I calculated the minimum direct gaps for 12 crystals that contain aluminium with r2SCAN+D3(BJ), using VASP 6.6.1, and list the results below. Before these calculations, I relaxed all structures with PBE. The mean atomic mass is not a calculated result but follows directly from the formula.

| crystal | structure | mean atomic mass (u) | minimum direct gap (eV) |
|---|---|---|---|
| AlGa3InSb5 | Imm2 | 95.98 | 0.3 |
| AlGaIn2As4 | P3m1 | 78.25 | 0.2 |
| AlGaInAs3 | P3m1 | 72.72 | 0.4 |
| AlGa3InAs5 | Imm2 | 72.56 | 0.6 |
| AlBSbAs | R3m | 58.62 | 1.3 |
| Al4GaAs5 | I-4 | 55.23 | 2.0 |
| AlGa3InP5 | Imm2 | 50.58 | 1.8 |
| LaLuAl2O6 | I-42m | 46.38 | 4.4 |
| Al3As2P | P3m1 | 43.63 | 2.6 |
| AlGa3InN5 | Imm2 | 42.10 | 1.5 |
| Al2Ga3P5 | R3m | 41.80 | 2.2 |
| AlGaO3 | R-3 | 28.94 | 4.6 |

Crystals with a larger minimum direct gap mostly have a lower mean atomic mass. Al4GaAs5 goes against this. Its minimum direct gap is larger than that of AlGa3InN5 (2.0 eV against 1.5 eV), yet its mean atomic mass is higher (55.23 u against 42.10 u).

Some of these crystals exist only on paper, and calculations of this kind do not show which of them can be made.